**Crystals that contain indium compared by formation energy, density and volume per atom**

This table covers 12 crystals that contain indium. Its columns give the formation energy, density and volume per atom, computed with PET-OMat-S using UPET. One column is different. The mean atomic mass comes from the formula, not from the calculations.

| crystal | formation energy (eV/atom) | density (g/cm³) | mean atomic mass (u) | volume per atom (Å³) |
|---|---|---|---|---|
| Sc2AlInN4 (P3m1) | -1.139 | 4.29 | 36.0 | 13.9 |
| InTlBrCl (P4mm) | -0.936 | 5.70 | 108.6 | 31.6 |
| YScIn2N4 (Pmm2) | -0.783 | 6.65 | 52.4 | 13.1 |
| YScIn2N4 (I-4m2) | -0.769 | 6.61 | 52.4 | 13.2 |
| In2Ni3S2 (R-3m) | -0.421 | 6.79 | 67.1 | 16.4 |
| Al2In2AsP3 (Cm) | -0.403 | 3.90 | 56.4 | 24.1 |
| AlInAs2 (Pmn2_1) | -0.346 | 4.60 | 72.9 | 26.3 |
| YScIn4As5N (P3m1) | -0.332 | 4.89 | 81.8 | 27.8 |
| Al2Ga3In3As8 (Pm) | -0.314 | 4.85 | 75.4 | 25.8 |
| GaInP2 (P-4m2) | -0.305 | 4.34 | 61.6 | 23.6 |
| In4SbAsP2 (I-42m) | -0.175 | 5.03 | 89.7 | 29.6 |
| TiGa2InSb4 (Pmm2) | -0.018 | 5.09 | 98.6 | 32.2 |

Now compare the mean atomic mass with the volume per atom. Crystals whose mean atomic mass is higher mostly have a larger volume per atom too. This is a tendency, not a strict rule. In2Ni3S2 and Al2In2AsP3 break the pattern. The mean atomic mass of In2Ni3S2 is higher: 67.1 u against 56.4 u. But its volume per atom is smaller: 16.4 Å³ against 24.1 Å³. In the table, TiGa2InSb4 has the largest volume per atom. That value is 32.2 Å³. At the other end sits YScIn2N4 (Pmm2), with 13.1 Å³. Take the 4 crystals that contain scandium as one group. Their volume per atom averages 17.0 Å³. Everything else averages 26.2 Å³.